**Table of density of states near the Fermi level, substitution energy and change in volume per atom for point defects in crystals that contain platinum**

The table below lists the density of states near the Fermi level, substitution energy and change in volume per atom of 6 point defects in crystals that contain platinum. All values were calculated with rev-vdW-DF2 in CP2K.

| crystal | crystal structure | defect | DOS within 0.4 eV of the Fermi level (states/eV per atom) | substitution energy (eV) | change in volume (%) |
|---|---|---|---|---|---|
| TiPtTe2Se2 | Pm | S-doped, cell of 24 atoms | 0.329 | -0.458 | -0.84 |
| Pt3Pb | Cu3Au type | Sb-doped, cell of 32 atoms | 0.427 | -0.235 | -0.32 |
| PtSeS | P-3m1 | In-doped, cell of 24 atoms | 0.240 | 0.080 | 0.06 |
| Pt3Se4S2 | P3m1 | Sb-doped, cell of 36 atoms | 0.229 | 0.518 | 0.68 |
| PtTeS | P-3m1 | Bi-doped, cell of 24 atoms | 0.452 | 0.219 | 0.79 |
| SrPt3P | P4/nmm | Ba-doped, cell of 30 atoms | 0.392 | 0.424 | 1.42 |

The change in volume per atom spans from -0.84 % for S-doped TiPtTe2Se2 to 1.42 % for Ba-doped SrPt3P. In most pairs of crystals, the one with the higher substitution energy also has the larger change in volume per atom. Compare Sb-doped Pt3Se4S2 with Bi-doped PtTeS: although Sb-doped Pt3Se4S2 has the higher substitution energy, 0.518 eV as opposed to 0.219 eV, its change in volume per atom (0.68 %) is smaller than that of Bi-doped PtTeS (0.79 %).

In these calculations the defects carry no charge. The energies assume that atoms are exchanged with the pure elements.